This table contains 15 crystals of space group C2/m that contain nitrogen. Their minimum direct gap and density were not taken from experiment but calculated with PBE in VASP.

| crystal | minimum direct gap (eV) | density (g/cm³) |
|---|---|---|
| Sr2LaTaN4 | 0.66 | 7.17 |
| YAl3N4 | 2.20 | 4.49 |
| YInN2 | 0.48 | 6.88 |
| ScAl2Ga2N5 | 2.29 | 5.31 |
| SiGe3Sn2N8 | 0.62 | 6.32 |
| Y6ScGaN8 | 0.68 | 5.73 |
| Ga3AlN4 | 1.37 | 6.43 |
| ZrSiGe4N8 | 0.75 | 5.81 |
| YScIn2N4 | 1.96 | 6.65 |
| YSc4AlN6 | 0.68 | 4.51 |
| Sc4AlInN6 | 1.13 | 4.97 |
| Sr2TaInN4 | 1.08 | 7.56 |
| YSc6InN8 | 0.43 | 5.00 |
| YSc2In2N5 | 1.51 | 6.21 |
| InAlN2 | 1.42 | 6.40 |

Of all entries, Sr2TaInN4 has the highest density, at 7.56 g/cm³, and YAl3N4 the lowest, at 4.49 g/cm³. In this table, the minimum direct gap does not follow the density in any clear way.